### Density, volume per atom and minimum optical phonon frequency of crystals that contain niobium

All entries are calculated values: the density, volume per atom and minimum optical phonon frequency of 9 crystals that contain niobium, computed with PET-OMat-S+D3(BJ) using UPET.

| crystal | density (g/cm³) | volume per atom (Å³) | min. optical phonon at Γ (cm⁻¹) |
|---|---|---|---|
| NbBr2Cl2 (Cm) | 3.9 | 27.2 | 39.10 |
| TaNb2BiO10 (P-4) | 6.1 | 14.2 | 47.96 |
| TaNbN2 (C2) | 11.6 | 10.8 | 165.36 |
| LiNbO3 (C2/m) | 4.1 | 12.0 | -28.15 |
| Ta2NbVO10 (Pmm2) | 6.4 | 12.3 | -430.79 |
| Ta2NbSbO10 (Pmm2) | 6.9 | 12.7 | 41.59 |
| TaNb2P3 (Cm) | 8.2 | 15.6 | 115.42 |
| NbAs (I4_1md) | 8.1 | 17.2 | 150.32 |
| TaNbSb2 (C2) | 10.3 | 20.8 | 62.73 |

Among these crystals, TaNbN2 has the highest minimum optical phonon frequency (165.36 cm⁻¹) and Ta2NbVO10 the lowest minimum optical phonon frequency (-430.79 cm⁻¹). Density and minimum optical phonon frequency are positively correlated in this set: crystals whose density is higher mostly have a higher minimum optical phonon frequency. The trend does not hold for Ta2NbVO10 and NbBr2Cl2. Although the density of Ta2NbVO10, 6.4 g/cm³, is higher than that of NbBr2Cl2, 3.9 g/cm³, the minimum optical phonon frequency of Ta2NbVO10 (-430.79 cm⁻¹) is lower than that of NbBr2Cl2 (39.10 cm⁻¹). Averaged over the 4 crystals that contain oxygen, the minimum optical phonon frequency is -92.35 cm⁻¹. For the remaining crystals the mean is 106.59 cm⁻¹.

A negative entry in the phonon frequency table denotes an imaginary frequency, and it follows that the structure is not stable in this form.